Table of shear modulus, bulk modulus, maximum zone-centre phonon frequency without LO shift and elastic constant C44 for crystals of space group P-6m2

I ran PET-OMat-S calculations in UPET for 9 crystals of space group P-6m2, and the table gives their shear modulus, bulk modulus, maximum zone-centre phonon frequency without LO shift and elastic constant C44.

```json
[
  {"crystal": "TaNbGa2N4", "shear modulus (GPa)": 168.8, "bulk modulus (GPa)": 263.11, "max. phonon at Γ, no LO shift (cm⁻¹)": 674.4, "C44 (GPa)": 136},
  {"crystal": "RhRu9", "shear modulus (GPa)": 166.6, "bulk modulus (GPa)": 289.40, "max. phonon at Γ, no LO shift (cm⁻¹)": 252.7, "C44 (GPa)": 141},
  {"crystal": "WMoSb2", "shear modulus (GPa)": 73.6, "bulk modulus (GPa)": 145.28, "max. phonon at Γ, no LO shift (cm⁻¹)": 230.4, "C44 (GPa)": 125},
  {"crystal": "Mn3Fe3Si2", "shear modulus (GPa)": 67.2, "bulk modulus (GPa)": 165.09, "max. phonon at Γ, no LO shift (cm⁻¹)": 370.4, "C44 (GPa)": 50},
  {"crystal": "TiWSN", "shear modulus (GPa)": 47.6, "bulk modulus (GPa)": 161.36, "max. phonon at Γ, no LO shift (cm⁻¹)": 541.0, "C44 (GPa)": 67},
  {"crystal": "Ba2AgAuP2", "shear modulus (GPa)": 31.2, "bulk modulus (GPa)": 55.50, "max. phonon at Γ, no LO shift (cm⁻¹)": 202.8, "C44 (GPa)": 27},
  {"crystal": "Cu2SnBi", "shear modulus (GPa)": 27.7, "bulk modulus (GPa)": 72.77, "max. phonon at Γ, no LO shift (cm⁻¹)": 211.8, "C44 (GPa)": 35},
  {"crystal": "Cu2BiSb", "shear modulus (GPa)": 21.4, "bulk modulus (GPa)": 72.24, "max. phonon at Γ, no LO shift (cm⁻¹)": 192.9, "C44 (GPa)": 26},
  {"crystal": "Sr3Te2Se", "shear modulus (GPa)": 19.4, "bulk modulus (GPa)": 33.86, "max. phonon at Γ, no LO shift (cm⁻¹)": 165.6, "C44 (GPa)": 20}
]
```

Crystals with a higher maximum zone-centre phonon frequency without LO shift mostly have a higher bulk modulus as well. An exception to this is TiWSN. Its maximum zone-centre phonon frequency without LO shift (541.0 cm⁻¹) is higher than that of RhRu9 (252.7 cm⁻¹), yet its bulk modulus (161.36 GPa) is lower than the 289.40 GPa of RhRu9. The highest maximum zone-centre phonon frequency without LO shift in the table belongs to TaNbGa2N4 (674.4 cm⁻¹), the lowest to Sr3Te2Se (165.6 cm⁻¹).